Crystals of four elements: volume per atom and degree of spin polarisation near the Fermi level

Using PBEsol as implemented in VASP, the volume per atom and degree of spin polarisation near the Fermi level were computed for 8 crystals of four elements. The table summarizes these values.

| crystal | volume per atom (Å³) | degree of spin polarisation (%) |
|---|---|---|
| Ga2CuPt4Re (R-3m) | 14.46 | 1 |
| HfTiTaO6 (Imm2) | 10.02 | 91 |
| Al5CoNi2Ru (Pmm2) | 14.76 | 15 |
| BaVSO2 (Pmm2) | 16.95 | 74 |
| Ni2CuAgPd2 (Amm2) | 15.11 | 55 |
| Rb2HgMoF6 (Fm-3m) | 22.09 | 100 |
| MnFeSb2O6 (R3) | 11.90 | 100 |
| BaIn2CoAg (I4mm) | 23.58 | 19 |

Averaged over the 3 crystals that contain oxygen, the degree of spin polarisation near the Fermi level is 88 %. For the remaining crystals the mean is 38 %. In this table, the volume per atom and the degree of spin polarisation near the Fermi level show no clear relation to each other.